For 6 crystals that contain copper, the density of states near the Fermi level and Fermi velocity were calculated with LDA, using Quantum ESPRESSO, and the results are collected in the following table. The geometries were taken from an earlier relaxation carried out with r2SCAN+D3(BJ). The column of mean atomic masses was derived from the formulas, not from the calculations.

| crystal | DOS within 0.2 eV of the Fermi level (states/eV per atom) | mean Fermi velocity (×10⁵ m/s) | mean atomic mass (u) |
|---|---|---|---|
| CuSe (wurtzite) | 0.72 | 4.970 | 71.26 |
| CuSe (zinc blende) | 0.78 | 5.492 | 71.26 |
| CuTe (Pmmn) | 0.35 | 7.241 | 95.57 |
| CuTe (NiAs type) | 0.48 | 7.627 | 95.57 |
| CuSe (rock salt) | 0.50 | 8.538 | 71.26 |
| CuTe (rock salt) | 0.51 | 9.453 | 95.57 |

The mean atomic mass and the density of states near the Fermi level are seen to move in opposite directions in most cases, so that crystals with a higher mean atomic mass tend to show a lower density of states near the Fermi level. If CuTe (rock salt) is compared with CuSe (rock salt), the tendency is seen to be reversed. The mean atomic mass of CuTe (rock salt) (95.57 u) is higher than that of CuSe (rock salt) (71.26 u), whereas its density of states near the Fermi level (0.51 states/eV per atom) is higher than that of CuSe (rock salt) (0.50 states/eV per atom).